The table lists 16 crystals that contain manganese with their net spin moment per atom and density of states near the Fermi level. All values were calculated with PBEsol in GPAW.

| crystal | structure | net moment per atom (μB) | DOS within 0.2 eV of the Fermi level (states/eV per atom) |
|---|---|---|---|
| MnCr3Si4 | R3 | 0.3 | 0.930 |
| BaNbMnAs2 | I-4m2 | 0.4 | 0.496 |
| MnFeSi4 | I422 | 0.3 | 0.492 |
| MnAl3N | P4/mmm | 0.5 | 0.499 |
| NbMn2RuO6 | R3 | 0.9 | 0.371 |
| Mn2AgPdAs2 | P-4m2 | 1.3 | 0.621 |
| MnAsO3 | R3m | 0.8 | 0.150 |
| Mn3Al2Co3 | P-4m2 | 1.2 | 1.186 |
| MnAl5Co2Ni2 | P4/mmm | 0.2 | 0.496 |
| ScHfMn4 | F-43m | 0.3 | 1.216 |
| Mn2AlW | Heusler | 0.2 | 0.797 |
| Mn3Fe3Pb2 | P-6m2 | 1.4 | 0.765 |
| MnFe3B4 | Pm | 0.7 | 0.611 |
| MnSe | zinc blende | 2.4 | 0.475 |
| La2TiMnS6 | Fm-3m | 0.3 | 0.456 |
| MnNi3PdPt3 | P4mm | 0.7 | 1.307 |

MnNi3PdPt3 has the highest density of states near the Fermi level in the table, 1.307 states/eV per atom. MnAsO3 has the lowest, 0.150 states/eV per atom. The density of states near the Fermi level does not follow the net spin moment per atom in any clear way here. The mean density of states near the Fermi level is 0.422 states/eV per atom for the 3 crystals that contain arsenic, and 0.739 states/eV per atom for the others.